**Summary of minimum optical phonon frequency and shear modulus across crystals that contain tantalum**

You'll find 14 crystals that contain tantalum listed below together with their minimum optical phonon frequency and shear modulus, each calculated with PET-OMat-S using UPET.

```
crystal             min. optical phonon at Γ (cm⁻¹)  shear modulus (GPa)
TaAl10Cu (R-3)                                 60.2                   32
ZrTaCu2 (Pmma)                                 49.1                   38
ZrTaGe2 (R-3m)                                119.8                   43
HfTa2CrN4 (P3m1)                               50.3                   49
TiTaSiGe (Pmn2_1)                              76.1                   52
TiTaRhRu (P4mm)                                93.2                   71
TaV3O8 (Pmmm)                                 -53.5                   94
Zr3TaSi8 (C222)                               126.0                   97
Ta2Nb2CN3 (P4/mmm)                           -241.7                   98
TaIrO4 (P2_1/c)                              -121.6                   99
TiTaNbCo9 (Amm2)                               99.1                  109
TaCo4Mo (F-43m)                               -32.1                  117
ZrTaNbN3 (Amm2)                               128.1                  152
ZrTa3C4 (Pmmm)                                 80.7                  185
```

I can't see any clear relation between shear modulus and minimum optical phonon frequency in this table. The minimum optical phonon frequency ranges from -241.7 cm⁻¹ for Ta2Nb2CN3 up to 128.1 cm⁻¹ for ZrTaNbN3. Any negative value in the phonon frequency column should be read as an imaginary frequency. That tells us the structure is not stable as it stands. Bear in mind that these calculations say nothing about whether every one of these crystals can be made. Some are known only as predictions.